**Computed elastic constant C33 and minimum optical phonon frequency across crystals of space group R3m**

For this table we calculated the elastic constant C33 and minimum optical phonon frequency of 18 crystals of space group R3m, using PBEsol as implemented in the unnamed plane-wave code.

| crystal | C33 (GPa) | min. optical phonon at Γ (cm⁻¹) |
|---|---|---|
| MgBe3SeS3 | 181.1 | 54.5 |
| Cs4CdAsP | 30.4 | 28.2 |
| Zn3Hg2SeS4 | 124.8 | 20.6 |
| Cs2TiBr3Cl3 | 20.8 | 39.0 |
| Be3CdSeS3 | 188.1 | 44.4 |
| HfVN2 | 321.4 | 125.5 |
| Al4CdAs4S | 134.3 | 39.8 |
| Ga3In2N5 | 336.7 | 57.7 |
| ZnSiN2 | 369.1 | 163.9 |
| Si3GeSnC3 | 321.1 | 61.4 |
| Ga3In2Sb5 | 93.1 | 26.9 |
| Zn4CdTeSe4 | 108.3 | 24.7 |
| AlGaPN | 255.2 | 119.6 |
| InHgPSe | 109.3 | 30.5 |
| Mg2Be2TeSe3 | 121.7 | 33.7 |
| B5SbAsP3 | 357.1 | 92.7 |
| Al2GaInSb4 | 97.3 | 30.6 |
| Hg5TeSeS3 | 85.4 | 15.2 |

There is a general trend in the table for the elastic constant C33 to be higher where the minimum optical phonon frequency is higher. An example that goes the other way: the minimum optical phonon frequency of Cs2TiBr3Cl3 (39.0 cm⁻¹) is higher than that of Zn3Hg2SeS4 (20.6 cm⁻¹), and still Cs2TiBr3Cl3 has a lower elastic constant C33, 20.8 GPa compared with 124.8 GPa. The highest elastic constant C33 in this set belongs to ZnSiN2 (369.1 GPa). The lowest belongs to Cs2TiBr3Cl3 (20.8 GPa). The 4 crystals that contain nitrogen have a mean elastic constant C33 of 320.6 GPa. The others average 140.9 GPa.